### Mean nearest-neighbour distance, formation energy and band gap of crystals that contain lithium

The table below lists the mean nearest-neighbour distance, formation energy and band gap of 10 crystals that contain lithium, as calculated with PBEsol in VASP 6.6.1.

| crystal | mean nearest-neighbour distance (Å) | formation energy (eV/atom) | band gap (eV) |
|---|---|---|---|
| Li6VPO8 (Pm) | 1.75 | -2.458 | 3.942 |
| Li4GeO4 (P-1) | 1.85 | -2.047 | 3.970 |
| Li2VO2 (C2/m) | 1.91 | -1.797 | 0.441 |
| LiSc2NbO6 (Pm) | 1.95 | -3.044 | 3.704 |
| LiInFe4O8 (F-43m) | 2.00 | -1.325 | 0.000 |
| LiInPb2O6 (Pmm2) | 2.07 | -1.097 | 0.000 |
| Li2CrGeS6 (R3) | 2.27 | -0.527 | 0.000 |
| LiCdN (half-Heusler) | 2.30 | -0.033 | 0.000 |
| Li2Ag4GeSn (P4/mmm) | 2.75 | -0.218 | 0.000 |
| Li3LaAg4 (Im-3m) | 2.95 | -0.040 | 0.000 |

In general, a larger mean nearest-neighbour distance goes along with a higher formation energy in these crystals, with some exceptions. The comparison between LiSc2NbO6 and Li4GeO4 departs from this pattern, since LiSc2NbO6 has the larger mean nearest-neighbour distance, 1.95 Å against 1.85 Å, while its formation energy is lower, -3.044 eV/atom against -2.047 eV/atom.

Some of these crystals exist only on paper, and calculations like these cannot show whether all of them can be made.